The table below lists the Poisson's ratio and volume per atom of 15 crystals of space group P4/mmm that contain oxygen, all calculated with MACE-MPA-0 in MACE.

```
crystal     Poisson's ratio  volume per atom (Å³)
BaSnTeO2             0.3321                23.692
SbBrO2               0.2398                20.861
BaEuO2               0.2455                19.541
CsNb2BiO7            0.3002                16.317
Ba3HfPb2O9           0.2659                15.878
RbHf2GaO6            0.2698                14.840
Cs2NbSbO6            0.2125                14.619
KLaZr2O6             0.2917                14.546
Sr2Hf3PbO9           0.2648                14.252
Ba2ZrTiO6            0.2540                14.240
SrCaSn2O6            0.2616                13.668
MnCd3O4              0.3434                13.155
Sr2InPO6             0.2380                12.645
SrTi2SnO6            0.2813                12.271
LuYAl2O6             0.2185                10.002
```

Between LuYAl2O6, at 10.002 Å³, and BaSnTeO2, at 23.692 Å³, lie the volumes per atom of all the other crystals. This set of crystals reveals no clear connection between the volume per atom and the Poisson's ratio. Split the table in two: 4 crystals contain barium and average a volume per atom of 18.338 Å³, and the remaining ones average 14.289 Å³.